Table of shear modulus and basal-plane product of resistivity and mean free path for crystals that contain silicon

Below are the shear modulus and basal-plane product of resistivity and mean free path of 10 crystals that contain silicon. Every value was computed with PBE using VASP.

| crystal | structure | shear modulus (GPa) | basal-plane product of resistivity and mean free path (×10⁻¹⁶ Ω m²) |
|---|---|---|---|
| ZrWSi | P3m1 | 35.83 | 12.744 |
| TiNbSi2 | P4/mmm | 43.22 | 12.756 |
| TiTaSi2 | R-3m | 46.92 | 11.445 |
| ZrTaSi2 | R-3m | 56.82 | 12.891 |
| MoSiC2 | P-4m2 | 67.08 | 7.617 |
| ZrNiRuSi2 | I-4m2 | 92.10 | 15.851 |
| MoSiGe | I4mm | 149.40 | 63.271 |
| WSiGe | I4mm | 154.82 | 49.830 |
| WMoSi2Ge2 | P4mm | 156.46 | 55.095 |
| MoSi2 | I4/mmm | 179.63 | 61.295 |

In this set, MoSiC2 has the smallest basal-plane product of resistivity and mean free path, at 7.617 ×10⁻¹⁶ Ω m², and MoSiGe the largest basal-plane product of resistivity and mean free path, at 63.271 ×10⁻¹⁶ Ω m². There is a general tendency here: where the shear modulus is higher, the basal-plane product of resistivity and mean free path is usually larger as well. One exception is MoSiC2 against TiNbSi2: MoSiC2 has the higher shear modulus (67.08 GPa against 43.22 GPa), yet its basal-plane product of resistivity and mean free path is smaller, at 7.617 ×10⁻¹⁶ Ω m² compared with 12.756 ×10⁻¹⁶ Ω m². WMoSi2Ge2 and MoSiGe go against the tendency as well. With 156.46 GPa, WMoSi2Ge2 has the higher shear modulus (the figure for MoSiGe is 149.40 GPa), but at 55.095 ×10⁻¹⁶ Ω m² its basal-plane product of resistivity and mean free path is smaller than that of MoSiGe, 63.271 ×10⁻¹⁶ Ω m².